For 7 films that contain bromine, I calculated electron affinity, minimum direct gap, mean nearest-neighbour distance and surface energy with PBEsol in SIESTA, and the table collects them.

```
crystal          crystal structure    film  electron affinity (eV)  minimum direct gap (eV)  mean nearest-neighbour distance (Å)  surface energy (J/m²)
TlSbPBr(11-20)                 R3m   4.0 Å                    3.67                    1.159                                 2.74                  0.319
RbBrO3(11-20)                  R3m   6.1 Å                    2.68                    3.926                                 1.94                  0.222
TlBr(110)                rock salt   9.3 Å                    2.54                    2.746                                 3.12                  0.205
NaBr(001)                rock salt  14.8 Å                    1.83                    4.381                                 2.94                  0.170
Li4BrCl3(11-20)               R-3m   3.7 Å                    1.36                    5.190                                 2.35                  0.350
RbBr(110)                rock salt   9.7 Å                    1.07                    4.088                                 3.32                  0.266
Cs3BrCl2(11-20)              P-3m1   9.9 Å                    0.68                    4.372                                 3.35                  0.225
```

The highest surface energy in the table belongs to Li4BrCl3(11-20) at 0.350 J/m², and the lowest to NaBr(001) at 0.170 J/m². In this table, mean nearest-neighbour distance and surface energy don't appear to be related in any clear way.